This table holds calculated surface energy and density of states near the Fermi level of 11 films that contain silicon. Method: PBE, program: VASP 6.6.1.

| crystal | crystal structure | film | surface energy (J/m²) | DOS within 0.2 eV of the Fermi level (states/eV per atom) |
|---|---|---|---|---|
| SiPb(10-10) | wurtzite | 15.3 Å | 0.50 | 0.11 |
| PdPtSi2(010) | P2_1/m | 5.4 Å | 1.35 | 0.41 |
| CoNiSi2As2(11-20) | R3m | 8.2 Å | 0.68 | 0.42 |
| NbNiSi(110) | half-Heusler | 8.0 Å | 1.78 | 0.47 |
| TiReSi(10-10) | P-62m | 19.7 Å | 2.74 | 0.49 |
| CoNiSi2(010) | Pmc2_1 | 11.6 Å | 2.91 | 0.51 |
| TiSiGe(001) | P2/c | 9.1 Å | 1.60 | 0.59 |
| WMoSi2Ge2(100) | C2/m | 8.1 Å | 1.78 | 0.66 |
| MnIrSi(010) | Pnma | 5.8 Å | 2.13 | 0.68 |
| Co2Si(010) | Pnma | 7.4 Å | 2.32 | 0.93 |
| VCoSi(010) | Pnma | 5.3 Å | 2.92 | 1.49 |

Surface energy ranges from 0.50 J/m² for SiPb(10-10) to 2.92 J/m² for VCoSi(010). Where the density of states near the Fermi level is higher, the surface energy is usually higher too.

An exception: WMoSi2Ge2(100) has a higher density of states near the Fermi level than TiReSi(10-10) (0.66 states/eV per atom against 0.49 states/eV per atom), while its surface energy is lower (1.78 J/m² against 2.74 J/m²). A further exception: MnIrSi(010) has a higher density of states near the Fermi level than CoNiSi2(010), 0.68 states/eV per atom against 0.51 states/eV per atom, but its surface energy is lower, 2.13 J/m² against 2.91 J/m².